## Data set of mean nearest-neighbour distance, density of states near the Fermi level and lattice parameter c for crystals of the NiAs type that contain sulfur

Here you will find calculated values of the mean nearest-neighbour distance, density of states near the Fermi level and lattice parameter c for 10 crystals of the NiAs type that contain sulfur. The calculations were done with PBE in VASP 6.6.1.

```
crystal  mean nearest-neighbour distance (Å)  DOS within 0.2 eV of the Fermi level (states/eV per atom)  c (Å)
GeS                                     2.75                                                      0.116  6.713
ErS                                     2.82                                                      2.786  6.779
CuS                                     2.47                                                      0.756  5.338
ZrS                                     2.64                                                      0.417  7.079
LuS                                     2.72                                                      0.613  6.849
NiS                                     2.38                                                      0.668  5.189
NaS                                     2.84                                                      0.764  8.191
PdS                                     2.55                                                      0.517  5.757
FeS                                     2.31                                                      1.051  5.095
VS                                      2.39                                                      0.792  6.120
```

As a general tendency, the lattice parameter c is larger where the mean nearest-neighbour distance is larger. Not every pair follows the trend. GeS, whose mean nearest-neighbour distance is larger than that of ZrS (2.75 Å versus 2.64 Å), has a lattice parameter c of 6.713 Å, which is smaller than the 7.079 Å found for ZrS. Although ErS and NaS are almost equal in mean nearest-neighbour distance (2.82 Å against 2.84 Å), the lattice parameter c of ErS is 6.779 Å and that of NaS is 8.191 Å.